# Table of density, volume per atom and lattice parameter c for crystals of the WC type that contain zirconium

Calculations with PBE in GPAW gave the density, volume per atom and lattice parameter c of 9 crystals of the WC type that contain zirconium shown in the table. The mean atomic mass is not a calculated result. It follows from the chemical formula.

```
crystal  density (g/cm³)  mean atomic mass (u)  volume per atom (Å³)   c (Å)
ZrHf                 9.8                134.86                 22.94  5.1198
LuZr                 8.6                133.10                 25.74  5.2696
ZrTe                 7.5                109.41                 24.07  3.8799
ZrN                  7.1                 52.62                 12.35  2.9117
ZrGa                 6.7                 80.47                 19.98  4.7643
ZrC                  6.3                 51.62                 13.55  2.9332
ZrS                  5.8                 61.64                 17.79  3.4565
YZr                  5.5                 90.06                 27.18  5.3766
MgZr                 4.3                 57.76                 22.22  5.5165
```

Lattice parameter c: maximum 5.5165 Å for MgZr, minimum 2.9117 Å for ZrN. In most cases, the larger the volume per atom, the larger the lattice parameter c. LuZr departs from the tendency relative to MgZr: volume per atom 25.74 Å³ against 22.22 Å³, lattice parameter c 5.2696 Å against 5.5165 Å. Its lattice parameter c is thus smaller although its volume per atom is larger.